For 10 crystals of four elements, the mean nearest-neighbour distance, maximum zone-centre phonon frequency without LO shift and minimum optical phonon frequency were computed with MACE-MPA-0 in MACE 0.3.16, and the results appear in the table.

| crystal | mean nearest-neighbour distance (Å) | max. phonon at Γ, no LO shift (cm⁻¹) | min. optical phonon at Γ (cm⁻¹) |
|---|---|---|---|
| TaGaNi3Cu3 (Pmmm) | 2.55 | 225.5 | 97 |
| Cr2PdRuP4 (P-3m1) | 2.33 | 305.6 | 62 |
| Ga3InSbAs3 (Cm) | 2.53 | 241.8 | 47 |
| HfTi2TaSi4 (Pmm2) | 2.59 | 371.0 | 45 |
| Cu2HgSiSe4 (I-42m) | 2.41 | 365.1 | 36 |
| Ru2Mo2CN3 (P3m1) | 2.09 | 520.2 | -51 |
| Ba3NbRhO7 (I4mm) | 2.21 | 618.1 | -67 |
| KTiBiO4 (P4/nmm) | 2.12 | 852.2 | -148 |
| SrMgNb2O6 (P4/mmm) | 2.19 | 709.3 | -195 |
| TaAlN2O (Fmmm) | 2.00 | 944.6 | -354 |

At one end of the range was HfTi2TaSi4, with a mean nearest-neighbour distance of 2.59 Å. At the other was TaAlN2O, with 2.00 Å. Where the minimum optical phonon frequency was higher, the mean nearest-neighbour distance was usually larger too. Not every pair followed this tendency. Cr2PdRuP4 had the higher minimum optical phonon frequency (62 cm⁻¹ against 45 cm⁻¹ for HfTi2TaSi4), yet its mean nearest-neighbour distance was smaller: 2.33 Å against 2.59 Å. The comparison of Ru2Mo2CN3 with SrMgNb2O6 turned up a further case. The minimum optical phonon frequency of Ru2Mo2CN3 was higher (-51 cm⁻¹ versus -195 cm⁻¹), and yet the mean nearest-neighbour distance of Ru2Mo2CN3 was smaller (2.09 Å versus 2.19 Å).

The phonon table followed the usual practice of writing imaginary frequencies as negative numbers. Wherever one appeared, it indicated that the structure was not stable in this form.